**Table of volume per atom and degree of spin polarisation near the Fermi level for crystals that contain strontium**

The values below are calculated, not measured. They give the volume per atom and degree of spin polarisation near the Fermi level of 14 crystals that contain strontium, from PBE runs in VASP.

```
crystal             structure  volume per atom (Å³)  degree of spin polarisation (%)
SrRu2PbO6              P4/mmm                 12.60                             2.37
SrTiBePb2              P4/nmm                 24.90                            13.32
SrMnIn2                I4/mmm                 27.67                            14.70
Sr2MnPtO6              P4/mmm                 12.32                            16.85
Sr2VMnO6               P4/mmm                 11.50                            23.69
SrRuS3       cubic perovskite                 21.44                            36.96
Sr2CuS3                   P-6                 31.35                            39.53
Sr2NbFeO6              P4/mmm                 12.79                            42.75
BaSrCrBiSe6             F-43m                 29.20                            45.72
BaSrRhO4                 I4mm                 14.91                            46.55
BaSrCrBiS6              F-43m                 25.11                            55.52
Sr2RuBiO6              P4/mmm                 14.79                            62.03
SrCaCo2O4              I4/mmm                 12.58                            72.95
SrDyMgSbO6              F-43m                 14.42                            95.34
```

The degree of spin polarisation near the Fermi level ranges from 2.37 % for SrRu2PbO6 to 95.34 % for SrDyMgSbO6. We see no clear link between the degree of spin polarisation near the Fermi level and the volume per atom in these data.